Maximum zone-centre phonon frequency without LO shift and Poisson's ratio of crystals that contain lead

The 10 crystals that contain lead in the table come with their maximum zone-centre phonon frequency without LO shift and Poisson's ratio. These are PET-OMAD-S results from UPET. The mean atomic mass is not a calculated result. It follows from the formula.

\begin{tabular}{lrrr}
\hline
crystal & max. phonon at Γ, no LO shift (cm⁻¹) & mean atomic mass (u) & Poisson's ratio \\
\hline
GePb3 (P2/m) & 160.88 & 173.56 & 0.4028 \\
TlPbBr3 (cubic perovskite) & 113.01 & 130.26 & 0.3845 \\
GeSn2Pb (P3m1) & 197.96 & 129.31 & 0.3422 \\
ZnPbTe2 (R-3m) & 119.61 & 131.94 & 0.3392 \\
PbClF (P4/nmm) & 280.64 & 87.22 & 0.3382 \\
K4PbTe3 (I4/mcm) & 168.38 & 93.30 & 0.3161 \\
Ru4Si3Pb (R3) & 401.92 & 86.97 & 0.3147 \\
Pb5SeS4 (Immm) & 205.97 & 124.32 & 0.2988 \\
Pb3SeS2 (I4/mmm) & 176.65 & 127.45 & 0.2984 \\
MgPb2S3 (Immm) & 243.42 & 89.15 & 0.2677 \\
\hline
\end{tabular}

Of all entries, GePb3 has the highest Poisson's ratio, 0.4028. MgPb2S3 has the lowest one, 0.2677. Crystals with a higher Poisson's ratio mostly have a higher mean atomic mass as well.

PbClF and Pb3SeS2 go against this tendency. PbClF has the higher Poisson's ratio (0.3382 against 0.2984), but its mean atomic mass is lower (87.22 u against 127.45 u). 3 crystals in the table contain sulfur. Their mean Poisson's ratio is 0.2883, compared with 0.3482 for the remaining ones.